### Computed density, mean nearest-neighbour distance and formation energy for a set of crystals that contain palladium

The table below lists the density, mean nearest-neighbour distance and formation energy of 7 crystals that contain palladium, calculated with SG4 in VASP. Only the mean atomic mass is taken directly from the formula rather than from the calculations.

```
crystal    structure  mean atomic mass (u)  density (g/cm³)  mean nearest-neighbour distance (Å)  formation energy (eV/atom)
InAu2PdSb       P3m1                 147.4            11.64                               2.7496                      -0.086
CuPd       CsCl type                  85.0            10.85                               2.5658                      -0.109
CuAgPdSn        Pmmm                  99.1            10.39                               2.7582                      -0.214
AlCuPd2       P4/mmm                  75.8             9.39                               2.6196                      -0.631
AlCuPd2         Pmmm                  75.8             9.34                               2.5549                      -0.572
AlPd       CsCl type                  66.7             7.86                               2.6350                      -0.886
Al5Pd         I4/mcm                  40.2             4.01                               2.5962                      -0.305
```

There is a tendency for the density to increase along with the formation energy: crystals with a higher formation energy mostly have a higher density. Not all crystals follow this pattern. The formation energy is higher for Al5Pd (-0.305 eV/atom) than for AlCuPd2 (P4/mmm) (-0.631 eV/atom), whereas the density of Al5Pd (4.01 g/cm³) is lower than that of AlCuPd2 (P4/mmm) (9.39 g/cm³).